The densities of states near the Fermi level of crystals of two elements from calculation

The following table reports calculated values of the densities of states near the Fermi level for 10 crystals of two elements, obtained at the r2SCAN+rVV10 level in the unnamed code. All crystals were first relaxed at the r2SCAN level, and these structures were then used throughout. Only the mean atomic mass is independent of the calculations, being determined by the formula alone.

```
crystal             DOS within 0.2 eV of the Fermi level (states/eV per atom)  mean atomic mass (u)
AlNi2 (P-3m1)                                                           0.563                    48
SiGe (C2/c)                                                             0.088                    50
Ge3C (C2/m)                                                             0.047                    57
GaFe3 (Cu3Au type)                                                      0.391                    59
FeSn (P6/mmm)                                                           0.479                    87
Fe3Pt (Cu3Au type)                                                      0.949                    91
In4Ni (I4/mmm)                                                          0.429                   104
AlAu2 (P6_3/mmc)                                                        0.218                   140
W7Mo (C2/m)                                                             0.427                   173
TaW7 (C2/m)                                                             0.350                   183
```

No consistent connection between the mean atomic mass and the density of states near the Fermi level emerges from these data. For the 3 crystals that contain iron, the mean density of states near the Fermi level comes to 0.606 states/eV per atom, and for the remaining crystals to 0.303 states/eV per atom.